Effective hole mass, effective electron mass, formation energy and density of crystals of space group Imm2, computed values

For 16 crystals of space group Imm2, the effective hole mass, effective electron mass, formation energy and density given here were obtained from r2SCAN calculations carried out with VASP.

```
crystal	hole mass (mₑ)	electron mass (mₑ)	formation energy (eV/atom)	density (g/cm³)
GaInBP3	0.2	0.339	-0.165	4.265
Si3Ge2	0.2	0.266	0.012	3.619
Al4Ag3AuO8	0.5	0.586	-2.217	7.117
Ga3In2As5	0.1	0.029	-0.414	5.418
Al3Ga2As4P	0.2	0.184	-0.573	4.101
YGaCu2O4	3.7	0.640	-1.996	5.518
Cd2PbTe2Se	0.7	0.353	-0.497	5.766
Cd2SiH2O5	2.4	0.416	-1.716	3.964
Ga5P4N	0.3	0.132	-0.442	4.437
AlIn2SbP2	0.2	0.099	-0.339	4.555
TiSi2GeO8	1.4	1.506	-2.699	4.762
MgZnCd2Se4	0.3	0.132	-0.936	4.916
SiGe2SnO8	1.3	0.281	-2.058	6.030
Y2ScAlInN5	0.5	0.372	-1.367	5.778
Sc2GeTe3Se	0.4	0.429	-1.021	5.285
Sc2GeTe2Se2	0.5	0.484	-1.116	5.129
```

There is a general tendency for the effective hole mass to be larger in crystals whose effective electron mass is larger. The tendency does not hold for every pair. Sc2GeTe3Se has the larger effective electron mass (0.429 mₑ against 0.281 mₑ for SiGe2SnO8), yet its effective hole mass of 0.4 mₑ is smaller than that of SiGe2SnO8, at 1.3 mₑ. Among the 5 crystals that contain oxygen, the effective electron mass averages 0.686 mₑ, whereas the others give a mean of 0.256 mₑ. Among the entries, TiSi2GeO8 has the largest effective electron mass at 1.506 mₑ, while Ga3In2As5 has the smallest, at 0.029 mₑ.